### Values of change in volume per atom and distance to the site's neighbours calculated for nickel-doped crystals

For 12 nickel-doped crystals, the change in volume per atom and distance to the site's neighbours were calculated with PBEsol. The calculations were performed with the unnamed code, and the results are collected in the table.

| crystal | crystal structure | defect | change in volume (%) | mean distance to neighbours (Å) |
|---|---|---|---|---|
| InPd3 | I4/mmm | Ni-doped, cell of 32 atoms | -0.745 | 2.767 |
| CuPSe | Pnma | Ni-doped, cell of 24 atoms | -0.873 | 2.237 |
| FeSb3 | Im-3 | Ni-doped, cell of 32 atoms | -0.147 | 2.544 |
| CaSi2 | R-3m | Ni-doped, −1.2% biaxial strain in the (0001) plane, cell of 48 atoms | -0.315 | 2.245 |
| MnAlFe2 | Immm | Ni-doped, +0.75% biaxial strain in the (100) plane, cell of 32 atoms | 0.149 | 2.444 |
| Ge | P4_32_12 | Ni-doped, cell of 48 atoms | -1.302 | 2.330 |
| VPt3 | I4/mmm | Ni-doped, cell of 32 atoms | -0.963 | 2.678 |
| Rh3Se8 | R-3 | Ni-doped, cell of 33 atoms | -0.550 | 2.441 |
| CoTe2 | Pnnm | Ni-doped, cell of 24 atoms | 0.571 | 2.581 |
| Pd2Pt2SiGe | Cm | Ni-doped, cell of 36 atoms | -0.298 | 2.485 |
| Pt2Si | P31m | Ni-doped, cell of 27 atoms | -0.970 | 2.711 |
| Sn | diamond | Ni-doped, cell of 32 atoms | -2.662 | 2.437 |

When the crystals are compared by distance to the site's neighbours, no consistent trend in the change in volume per atom is observed.